The following values of lattice parameter a, elastic constant C12 and elastic constant C44 were obtained from PBE calculations in the unnamed code for 10 crystals of space group Fm-3m that contain oxygen.

```
crystal    a (Å)  C12 (GPa)  C44 (GPa)
Sr2MgWO6    7.99         79      85.18
CaLaTa2O6   8.10         99       4.70
KLaHf2O6    8.28         77      73.81
CaLaTi2O6   7.84        104      79.43
Ba2TiPbO6   8.34         79      77.31
CaLaAl2O6   7.57        120     105.47
KLaTi2O6    7.86        106     103.32
KHf2AlO6    8.25         68      47.18
KYHf2O6     8.23         74      67.86
Sr2MgBiO6   8.26         58      43.26
```

The lattice parameter a ranges from 7.57 Å for CaLaAl2O6 to 8.34 Å for Ba2TiPbO6. The table shows a tendency for the elastic constant C12 to be lower in crystals whose lattice parameter a is larger.

One exception concerns Ba2TiPbO6 and KHf2AlO6. The lattice parameter a is larger for Ba2TiPbO6 (8.34 Å) than for KHf2AlO6 (8.25 Å), while the elastic constant C12 of Ba2TiPbO6, at 79 GPa, is higher than that of KHf2AlO6, at 68 GPa. The mean lattice parameter a is 7.84 Å for the 3 crystals that contain calcium and 8.17 Å for the others.